**Computed band gap and volume per atom across crystals that contain zinc**

Calculations with PBE+D3(BJ) in VASP 6.6.1 provided the band gap and volume per atom of 11 crystals that contain zinc, which are summarized in the table below. The mean atomic mass listed in the table is not a calculated result. It follows directly from the chemical formula.

| crystal | band gap (eV) | volume per atom (Å³) | mean atomic mass (u) |
|---|---|---|---|
| ZnBe5O6 (Cm) | 4.14 | 7.6 | 17.20 |
| ZnSnO3 (R-3) | 1.38 | 11.7 | 46.42 |
| MgZn3O4 (P3m1) | 1.18 | 12.1 | 35.56 |
| ZnCdSnO3 (P4mm) | 0.26 | 14.2 | 57.42 |
| ZnSiS3 (R3m) | 0.00 | 18.3 | 37.93 |
| ZnSe (P6_222) | 0.67 | 20.4 | 72.18 |
| ZnCu2SiSe4 (P-3m1) | 0.00 | 21.2 | 67.06 |
| MgZnSeS (P3m1) | 2.04 | 22.5 | 50.18 |
| ZnSe (wurtzite) | 1.34 | 22.7 | 72.18 |
| Zn2BiBr (P3m1) | 0.00 | 30.5 | 104.91 |
| ZnCdI2Br2 (Pmm2) | 1.94 | 34.1 | 98.57 |

The mean atomic mass and the volume per atom tend to rise together: a higher mean atomic mass usually comes with a larger volume per atom. Against this trend, ZnSe (P6_222) has a higher mean atomic mass than MgZnSeS (72.18 u versus 50.18 u), and still the volume per atom of ZnSe (P6_222) is smaller: 20.4 Å³ against 22.5 Å³.